**Crystals of space group Pm that contain boron and their computed net spin moment per atom and density of states near the Fermi level**

Below are net spin moment per atom and density of states near the Fermi level of 9 crystals of space group Pm that contain boron. They come from PBEsol calculations run in GPAW.

| crystal | net moment per atom (μB) | DOS within 0.2 eV of the Fermi level (states/eV per atom) |
|---|---|---|
| Fe2NiPtB4 | 0.04 | 0.36 |
| Fe2CuPtB4 | 0.06 | 0.47 |
| Fe2PtRhB4 | 0.12 | 0.56 |
| Fe2CoPtB4 | 0.12 | 0.52 |
| Fe2CoPdB4 | 0.14 | 0.49 |
| MnFe2NiB4 | 0.40 | 0.46 |
| MnFe2PtB4 | 0.44 | 0.56 |
| MnFe2CoB4 | 0.52 | 0.57 |
| Fe2Co2BC | 0.72 | 0.85 |

- The net spin moment per atom ranges from 0.04 μB for Fe2NiPtB4 to 0.72 μB for Fe2Co2BC.
- On the whole, the net spin moment per atom follows the density of states near the Fermi level upward.
- One exception involves Fe2PtRhB4 and MnFe2NiB4. Of the two, Fe2PtRhB4 has the higher density of states near the Fermi level, 0.56 states/eV per atom to 0.46 states/eV per atom. Its net spin moment per atom, at 0.12 μB, is smaller than the 0.40 μB of MnFe2NiB4.